The table lists the distance to the site's neighbours and change in volume per atom of 9 point defects in crystals that contain niobium. All values were calculated with PET-OMat-S in UPET 0.3.1.

```
crystal     crystal structure                      defect  mean distance to neighbours (Å)  change in volume (%)
TaNbO5                     Cm  Mo-doped, cell of 28 atoms                           1.9952                −0.393
NbSiC2                 P6_3mc                    8.33% Ta                           2.0928                −0.043
TiTaNb2C2                P3m1                     16.7% W                           2.1216                −0.373
Ti2NbN3                  Pmmm                     16.7% C                           2.1449                 0.991
Ti2Ta2NbC5                R3m                     16.7% W                           2.1959                 0.072
TiNbCN                   P3m1                       25% B                           2.2646                 1.299
Ta2NbC3                 P-3m1  Pb-doped, cell of 24 atoms                           2.3585                 3.452
TiNbS4                   Cmmm  Cl-doped, cell of 24 atoms                           2.7934                 1.279
NbAl2Ni                 I-4m2  Hg-doped, cell of 36 atoms                           2.8235                 1.214
```

- There is a clear tendency here. Where the distance to the site's neighbours is larger, the change in volume per atom is usually larger too.
- Compare Hg-doped NbAl2Ni and TiNbCN with 25% B. The distance to the site's neighbours is 2.8235 Å for Hg-doped NbAl2Ni and 2.2646 Å for TiNbCN with 25% B, so Hg-doped NbAl2Ni has the larger distance to the site's neighbours. Still, its change in volume per atom of 1.214 % is smaller than the 1.299 % of TiNbCN with 25% B.
- The range of change in volume per atom runs from −0.393 % for Mo-doped TaNbO5 up to 3.452 % for Pb-doped Ta2NbC3.